Results for point defects in crystals that contain silicon: substitution energy, density of states near the Fermi level, distance to the site's neighbours and change in volume per atom

The substitution energy, density of states near the Fermi level, distance to the site's neighbours and change in volume per atom of 9 point defects in crystals that contain silicon were computed in the unnamed code at the r2SCAN level and are listed here.

```
crystal    crystal structure                      defect  substitution energy (eV)  DOS within 0.4 eV of the Fermi level (states/eV per atom)  mean distance to neighbours (Å)  change in volume (%)
CoSi               CsCl type  Zn-doped, cell of 32 atoms                       3.5                                                       0.54                             2.48                  1.47
Si4GeC3                 Amm2  Sn-doped, cell of 32 atoms                       2.3                                                       0.10                             2.44                  0.96
PtSi                    Pnma  Cu-doped, cell of 32 atoms                       1.6                                                       0.25                             2.63                 -0.62
TiMoSi                  Ima2  Al-doped, cell of 24 atoms                       1.3                                                       0.71                             2.58                  0.87
Ta2Si                 I4/mcm  Mo-doped, cell of 24 atoms                       0.5                                                       0.56                             3.00                 -0.57
Ti2MoSi6                C222   W-doped, cell of 36 atoms                       0.4                                                       0.29                             2.65                 -0.02
VMo4Si2Ge             I4/mcm  Zn-doped, cell of 32 atoms                      -0.1                                                       0.58                             2.61                 -0.21
WSiGe                   Amm2  Ga-doped, cell of 24 atoms                      -0.4                                                       0.19                             2.70                 -0.08
Si2GeC                  P3m1   B-doped, cell of 48 atoms                      -1.1                                                       0.11                             2.07                  0.95
```

As the change in volume per atom increases, the distance to the site's neighbours mostly decreases. Zn-doped CoSi and B-doped Si2GeC run against this tendency: Zn-doped CoSi has the larger change in volume per atom (1.47 % against 0.95 %), yet its distance to the site's neighbours is larger, 2.48 Å against 2.07 Å. At 3.00 Å, the distance to the site's neighbours of Mo-doped Ta2Si is the largest in the set, and at 2.07 Å, that of B-doped Si2GeC is the smallest.

The defects are neutral. Their energies refer to atoms exchanged with the pure elements.